Calculated values of formation energy and basal-plane phonon-limited resistivity at 300 K are given below for 10 crystals that contain molybdenum. All were obtained with r2SCAN using the unnamed code.

```
crystal,formation energy (eV/atom),basal-plane phonon-limited resistivity at 300 K (μΩ cm)
V3MoN4 (P-6m2),-1.15,11.97
ZrMoC2 (P-6m2),-0.50,39.91
Ta2Mo3 (I4/mmm),-0.20,5.25
TaMo2 (I4/mmm),-0.18,3.90
TiCuMo (P4/nmm),-0.17,11.03
VMo2 (I4/mmm),-0.13,4.70
NbMo2 (I4/mmm),-0.12,4.27
Al2Mo (P4/mmm),-0.08,16.57
Pd5Mo (P-62m),-0.05,48.06
W2Mo (P-3m1),0.00,5.25
```

Of all entries, the basal-plane phonon-limited resistivity at 300 K is highest for Pd5Mo (48.06 μΩ cm) and lowest for TaMo2 (3.90 μΩ cm). No clear relation between the formation energy and the basal-plane phonon-limited resistivity at 300 K is apparent in this table.